The 7 crystals of two elements in the following table are characterised by their elastic constant C44, elastic constant C13, mean nearest-neighbour distance and Debye temperature, each value being the result of a calculation with r2SCAN in VASP.

```
crystal          C44 (GPa)  C13 (GPa)  mean nearest-neighbour distance (Å)  elastic Debye temperature (K)
CrSi2 (P6_222)       170.6     115.42                               2.4529                            848
NbN (I4_1md)         221.6     146.83                               2.2353                            813
V2Ga (I4/mmm)        116.8     112.38                               2.5694                            505
SiGe (P6_3mc)         53.8      29.36                               2.3942                            476
Ta2N (P-31m)         172.4     209.44                               2.1490                            445
MgSe (wurtzite)       16.2      35.17                               2.5704                            261
HgPt (P4/mmm)         36.8     143.30                               2.8944                            177
```

Of the crystals listed, HgPt has the largest mean nearest-neighbour distance, 2.8944 Å, and Ta2N the smallest, at 2.1490 Å. The mean nearest-neighbour distance broadly moves against the elastic constant C44, so that crystals whose elastic constant C44 is higher tend to have a mean nearest-neighbour distance that is smaller. The tendency does not hold everywhere. Compared with SiGe, CrSi2 has the higher elastic constant C44 (170.6 GPa against 53.8 GPa) but a mean nearest-neighbour distance that is larger, 2.4529 Å against 2.3942 Å.